Table of elastic constant C12, mean nearest-neighbour distance and elastic constant C11 for crystals that contain arsenic

Below are the elastic constant C12, mean nearest-neighbour distance and elastic constant C11 for 18 crystals that contain arsenic. All values were calculated with CHGNet 0.3.0 using the chgnet package.

| crystal | structure | C12 (GPa) | mean nearest-neighbour distance (Å) | C11 (GPa) |
|---|---|---|---|---|
| Sr3BiAs | Pm-3m | 7 | 3.15 | 66 |
| Na3As | P6_3/mmc | 20 | 2.99 | 27 |
| YAs | rock salt | 46 | 2.91 | 107 |
| BaCd2As2 | P-3m1 | 34 | 2.91 | 40 |
| BaIn2As2 | P6_3/mmc | 25 | 2.90 | 32 |
| SrIn2As2 | P6_3/mmc | 23 | 2.86 | 29 |
| TlAs | zinc blende | 31 | 2.74 | 32 |
| NbAs | I4_1md | 177 | 2.64 | 218 |
| LiZnAs | half-Heusler | 34 | 2.59 | 62 |
| Ga4SbAs3 | P-43m | 31 | 2.53 | 37 |
| Ga3SbAs2 | P3m1 | 48 | 2.53 | 40 |
| GaAlAs2 | P-4m2 | 47 | 2.48 | 64 |
| MgBe2As2 | P-3m1 | 67 | 2.36 | 116 |
| Ga2BAs3 | P3m1 | 66 | 2.28 | 93 |
| Ga3As2N | P3m1 | 55 | 2.24 | 58 |
| Ga4As3N | P-43m | 37 | 2.21 | 49 |
| BAs | zinc blende | 93 | 2.10 | 126 |
| InNi2AsO6 | R3 | 113 | 1.94 | 211 |

At the top of the range of elastic constant C12 is NbAs with 177 GPa. At the bottom is Sr3BiAs with 7 GPa. On the whole, the elastic constant C12 is higher where the elastic constant C11 is higher. Against this tendency, Sr3BiAs has a higher elastic constant C11 than BaCd2As2 (66 GPa against 40 GPa) and still a lower elastic constant C12 (7 GPa against 34 GPa).